# Calculated lattice parameter a and band gap of crystals with the rock-salt structure

The table lists the lattice parameter a and band gap of 18 crystals with the rock-salt structure, which we calculate with r2SCAN in the unnamed code.

\begin{tabular}{lrr}
\hline
crystal & a (Å) & band gap (eV) \\
\hline
KI & 7.09 & 4.58 \\
RbCl & 6.61 & 5.55 \\
LaTe & 6.50 & 0.00 \\
SnTe & 6.37 & 0.13 \\
KCl & 6.29 & 5.83 \\
LaAs & 6.20 & 0.08 \\
LuBi & 6.20 & 0.00 \\
PbSe & 6.18 & 0.67 \\
AgBr & 5.78 & 1.29 \\
SbP & 5.60 & 0.00 \\
MgSe & 5.47 & 2.48 \\
PdGe & 5.17 & 0.00 \\
SrO & 5.16 & 3.80 \\
EuO & 5.05 & 0.00 \\
CaO & 4.79 & 4.20 \\
NbN & 4.41 & 0.00 \\
MgO & 4.20 & 5.68 \\
VN & 4.10 & 0.00 \\
\hline
\end{tabular}

The lattice parameter a ranges from 4.10 Å for VN to 7.09 Å for KI. The band gap does not follow the lattice parameter a in any clear way in this set. PdGe and SrO have nearly the same lattice parameter a (5.17 Å and 5.16 Å), but clearly different values of band gap: 0.00 eV and 3.80 eV. Down the group, the lattice parameter a grows step by step: MgO 4.20 Å, CaO 4.79 Å, SrO 5.16 Å. Among the crystals that contain oxygen, 4 in all, the mean lattice parameter a is 4.80 Å. For the rest it is 5.86 Å.